## Change in volume per atom, maximum atomic spin moment and distance to the site's neighbours of tungsten-doped crystals

The following table covers 6 tungsten-doped crystals. Their change in volume per atom, maximum atomic spin moment and distance to the site's neighbours are not measured values but results of r2SCAN calculations that I carried out with the unnamed plane-wave code.

```
crystal    crystal structure                     defect  change in volume (%)  max. spin moment of an atom (μB)  mean distance to neighbours (Å)
Co3Mo               P6_3/mmc  W-doped, cell of 24 atoms                 0.036                             0.831                            2.532
BaSi2                   Pnma  W-doped, cell of 24 atoms                -0.238                             1.847                            2.617
Rb3Cr2Cl9           P6_3/mmc  W-doped, cell of 28 atoms                 0.740                             2.648                            2.435
CrIr3             Cu3Au type  W-doped, cell of 32 atoms                 0.720                             2.481                            2.707
FeNi3             Cu3Au type  W-doped, cell of 32 atoms                 1.554                             3.195                            2.538
MoSnO4                I4_1md  W-doped, cell of 24 atoms                 0.311                             1.621                            1.988
```

Where one crystal has a larger change in volume per atom than another, its maximum atomic spin moment is in most cases larger too. W-doped Co3Mo does not fit this tendency: its change in volume per atom is larger than that of W-doped BaSi2 (0.036 % against -0.238 %), yet its maximum atomic spin moment is smaller (0.831 μB against 1.847 μB). W-doped FeNi3 has the largest maximum atomic spin moment in the table, at 3.195 μB, while W-doped Co3Mo has the smallest, at 0.831 μB.